## Overview of mean nearest-neighbour distance, density and band gap in crystals of space group R-3c that contain oxygen

Here you will find 12 crystals of space group R-3c that contain oxygen together with their mean nearest-neighbour distance, density and band gap. Every value comes from an r2SCAN+rVV10 calculation run in VASP 6.6.1.

| crystal | mean nearest-neighbour distance (Å) | density (g/cm³) | band gap (eV) |
|---|---|---|---|
| Sc2O3 | 2.0674 | 3.9 | 4.7 |
| YAlO3 | 1.9545 | 5.4 | 5.6 |
| B2O3 | 1.3676 | 2.4 | 5.4 |
| Y2O3 | 2.2309 | 5.2 | 5.0 |
| AlGaO3 | 1.8418 | 5.3 | 3.7 |
| In2O3 | 2.1279 | 7.2 | 1.8 |
| LaAlO3 | 2.0214 | 6.6 | 4.4 |
| V2O3 | 1.9675 | 5.0 | 0.0 |
| LaGaO3 | 2.0621 | 7.3 | 4.5 |
| CaCO3 | 1.5032 | 2.7 | 5.7 |
| TaAgO3 | 2.0743 | 9.3 | 2.2 |
| CO2 | 1.1675 | 1.9 | 7.2 |

The highest density in this set belongs to TaAgO3 (9.3 g/cm³). The lowest belongs to CO2 (1.9 g/cm³). There is a general trend in the table for the mean nearest-neighbour distance to be larger where the density is higher. The trend does not hold for YAlO3 and Sc2O3. YAlO3 has a higher density than Sc2O3 (5.4 g/cm³ and 3.9 g/cm³). Its mean nearest-neighbour distance of 1.9545 Å is still smaller than the 2.0674 Å of Sc2O3.